## Density of states near the Fermi level, work function and maximum atomic spin moment across a set of films with (11-20) faces

Here we collect 14 films with (11-20) faces and list their density of states near the Fermi level, work function and maximum atomic spin moment. All values were calculated with r2SCAN, using the unnamed code. Before these calculations, the structures had been relaxed with PBEsol, which is not the method used for the values here.

| crystal | crystal structure | film | DOS within 0.2 eV of the Fermi level (states/eV per atom) | work function (eV) | max. spin moment of an atom (μB) |
|---|---|---|---|---|---|
| AlCo2(11-20) | P-3m1 | 5.9 Å | 0.654 | 4.9 | 2.10 |
| Co2Ni2Pt(11-20) | R3m | 5.1 Å | 0.850 | 4.6 | 2.12 |
| CoPd(11-20) | WC type | 8.0 Å | 0.847 | 4.5 | 2.23 |
| CoCu(11-20) | WC type | 7.4 Å | 0.509 | 4.5 | 2.04 |
| CoNiPd(11-20) | P3m1 | 6.5 Å | 0.737 | 4.5 | 2.17 |
| MnFeNiPt(11-20) | R3m | 8.0 Å | 0.679 | 4.3 | 4.07 |
| CoCu2Ag(11-20) | P-6m2 | 5.2 Å | 0.428 | 4.3 | 2.02 |
| InCo3Ni3Pd2(11-20) | – | 8 Å, In at the surface | 0.901 | 4.3 | 2.10 |
| FeCo2(11-20) | P-6m2 | 3.7 Å | 0.702 | 4.3 | 3.08 |
| CoAg(11-20) | WC type | 9.3 Å | 0.609 | 4.2 | 2.00 |
| CoCuAg(11-20) | P3m1 | 6.6 Å | 0.473 | 4.2 | 2.02 |
| FeCoNi(11-20) | P3m1 | 3.7 Å | 0.821 | 4.1 | 3.10 |
| FeCo3Ni3Pd2(11-20) | – | 8 Å, Fe at the surface | 0.881 | 4.0 | 3.32 |
| Zr3TiW2C6(11-20) | – | 9 Å, Ti at the surface | 0.325 | 3.1 | 0.00 |

On the whole, maximum atomic spin moment and density of states near the Fermi level move in the same direction here. Crystals with a larger maximum atomic spin moment mostly show a higher density of states near the Fermi level. A counterexample is MnFeNiPt(11-20), which has a larger maximum atomic spin moment than InCo3Ni3Pd2(11-20) (4.07 μB against 2.10 μB) and still a density of states near the Fermi level that is lower (0.679 states/eV per atom against 0.901 states/eV per atom). The maximum atomic spin moment runs from 0.00 μB for Zr3TiW2C6(11-20) up to 4.07 μB for MnFeNiPt(11-20). Averaged over the 4 crystals that contain iron, the maximum atomic spin moment is 3.39 μB, compared with 1.88 μB for the remaining ones.